Values of maximum gap near the Fermi level and maximum atomic spin moment for 16 niobium-doped crystals are given below. They were computed with VASP using HSE06. All structures had been relaxed beforehand using r2SCAN.

| crystal | crystal structure | defect | max. gap near the Fermi level (eV) | max. spin moment of an atom (μB) |
|---|---|---|---|---|
| TiSiO4 | F-43m | Nb-doped, cell of 24 atoms | 5.26 | 0.662 |
| CaWO4 | I4_1/a | Nb-doped, cell of 24 atoms | 4.55 | 0.328 |
| Li2ZrTeO6 | R3 | Nb-doped, cell of 40 atoms | 3.87 | 0.257 |
| Zr3TiO8 | P-43m | Nb-doped, cell of 48 atoms | 3.80 | 0.775 |
| LiTaO3 | R3c | Nb-doped, cell of 40 atoms | 3.24 | 1.156 |
| GeO2 | rutile | Nb-doped, cell of 24 atoms | 2.13 | 0.774 |
| Si3N4 | P6_3/m | Nb-doped, cell of 42 atoms | 2.06 | 0.703 |
| HfWO5 | Cc | Nb-doped, cell of 28 atoms | 1.92 | 0.677 |
| ZnS | wurtzite | Nb-doped, cell of 36 atoms | 1.50 | 1.904 |
| ZnTe | zinc blende | Nb-doped, cell of 32 atoms | 1.27 | 1.936 |
| GaCuSe2 | I-42d | Nb-doped, cell of 40 atoms | 1.12 | 1.435 |
| Cu2WP2Cl2 | – | Nb-doped, sheet, cell of 28 atoms | 1.08 | 0.194 |
| Cu2ZnSnS4 | I-42m | Nb-doped, cell of 32 atoms | 0.80 | 0.752 |
| CuInS2 | I-42d | Nb-doped, cell of 32 atoms | 0.72 | 1.398 |
| Sn4Se3S5 | R3m | Nb-doped, cell of 24 atoms | 0.47 | 0.665 |
| Si | diamond | Nb-doped, cell of 32 atoms | 0.35 | 0.633 |

The values of maximum atomic spin moment give no clear indication of maximum gap near the Fermi level here. Maximum atomic spin moment: maximum 1.936 μB for Nb-doped ZnTe, minimum 0.194 μB for Nb-doped Cu2WP2Cl2. Mean maximum atomic spin moment: 1.531 μB for the 3 crystals that contain zinc, 0.743 μB for the rest. For Nb-doped TiSiO4 and Nb-doped Sn4Se3S5, maximum atomic spin moment is nearly the same, 0.662 μB and 0.665 μB. Maximum gap near the Fermi level, at 5.26 eV and 0.47 eV, is clearly different.